**Computed density, formation energy and maximum atomic spin moment for crystals of three elements**

For 14 crystals of three elements, the density, formation energy and maximum atomic spin moment were calculated with PBEsol in the unnamed code and are given below.

| crystal | structure | density (g/cm³) | formation energy (eV/atom) | max. spin moment of an atom (μB) |
|---|---|---|---|---|
| Co8PdRu | P2/m | 10.0 | 0.104 | 1.8 |
| Fe2Ni3Ru3 | Pmmm | 10.4 | 0.102 | 2.4 |
| Fe4CoNi3 | R3m | 8.8 | 0.042 | 2.4 |
| Mn2CrTe3 | C2/m | 7.2 | -0.008 | 3.7 |
| ThGd2Fe9 | R3m | 10.0 | -0.024 | 6.8 |
| MnNi2Pd | Pmmm | 9.7 | -0.029 | 3.0 |
| YHfCo11 | Imm2 | 9.5 | -0.116 | 1.6 |
| Mn3AgN | P-4m2 | 8.2 | -0.149 | 2.5 |
| FeRh2Te4 | P-1 | 8.9 | -0.297 | 1.5 |
| CrRu3Si4 | R3 | 7.7 | -0.614 | 1.1 |
| Hf5MnAs4 | C2/m | 11.5 | -0.857 | 1.8 |
| FeSeO4 | Cmcm | 5.1 | -0.911 | 1.6 |
| RuWO5 | P4/mmm | 5.1 | -1.384 | 0.6 |
| ZrVN2 | P4/mmm | 6.8 | -1.399 | 0.6 |

- Crystals with a larger maximum atomic spin moment tend to have a higher formation energy as well.
- Compare MnNi2Pd and Co8PdRu: maximum atomic spin moment 3.0 μB and 1.8 μB, formation energy -0.029 eV/atom and 0.104 eV/atom. Despite the larger maximum atomic spin moment, MnNi2Pd has the lower formation energy.
- A further exception: ThGd2Fe9 has the larger maximum atomic spin moment (6.8 μB against 2.4 μB for Fe2Ni3Ru3), yet its formation energy is lower (-0.024 eV/atom against 0.102 eV/atom).
- The 3 crystals that contain nickel have a mean formation energy of 0.038 eV/atom. For the others, the mean is -0.514 eV/atom.
- Co8PdRu has the highest formation energy in the table (0.104 eV/atom), and ZrVN2 has the lowest formation energy (-1.399 eV/atom).